The table lists the band gap and density of 6 crystals of space group I-42m that contain nitrogen, which we calculate with r2SCAN in the unnamed code. The mean atomic mass does not come from the calculations but follows from the formula.

```
crystal	mean atomic mass (u)	band gap (eV)	density (g/cm³)
Ga4AsN3	49.48	0.68	6.0
Ga4As3N	64.71	0.53	5.6
Ga4PN3	43.99	1.12	5.5
B4As3N	35.25	1.53	5.1
Ga4P3N	48.23	1.24	4.5
B4AsN3	20.02	2.25	4.3
```

Where the band gap is larger, the density is usually lower. Ga4AsN3 and Ga4As3N run against this tendency: Ga4AsN3 has the larger band gap of the two (0.68 eV against 0.53 eV), yet its density, 6.0 g/cm³, is higher than that of Ga4As3N, 5.6 g/cm³. Of all entries, Ga4AsN3 has the highest density, at 6.0 g/cm³, and B4AsN3 has the lowest, at 4.3 g/cm³.